The table lists band gaps for 10 crystals that contain titanium, calculated with HSE06+D3(BJ) in the unnamed plane-wave code. Before the property calculations, each structure was relaxed with PBE. The mean atomic mass follows directly from each formula and is not an output of the calculations.

```
crystal,structure,band gap (eV),mean atomic mass (u)
Hf3TiSe8,Pmm2,1.07,101
Hf3TiS8,Pmm2,1.68,70
TiTaN2,Imm2,0.00,64
Hf3TiO8,Pmm2,4.19,59
BaTiO3,Amm2,3.84,47
ZrHfTi2O8,Pmmm,3.33,41
Ti2Sn3O10,Cmmm,3.32,41
BaCaTi2O6,P4/mmm,3.24,37
TiSiO4,P4_122,5.23,23
TiSiO4,R3m,5.32,23
```

TiSiO4 (R3m) has the largest band gap in the table (5.32 eV), and TiTaN2 has the smallest band gap (0.00 eV). Crystals with a higher mean atomic mass tend to have a smaller band gap.

The tendency fails for Hf3TiO8 compared with BaCaTi2O6. Its mean atomic mass is higher (59 u against 37 u), but its band gap is larger (4.19 eV against 3.24 eV). The 7 crystals that contain oxygen have a mean band gap of 4.07 eV, the others one of 0.92 eV. In the series Hf3TiO8 4.19 eV, Hf3TiS8 1.68 eV, Hf3TiSe8 1.07 eV, where one element moves down its group, the band gap falls at each step.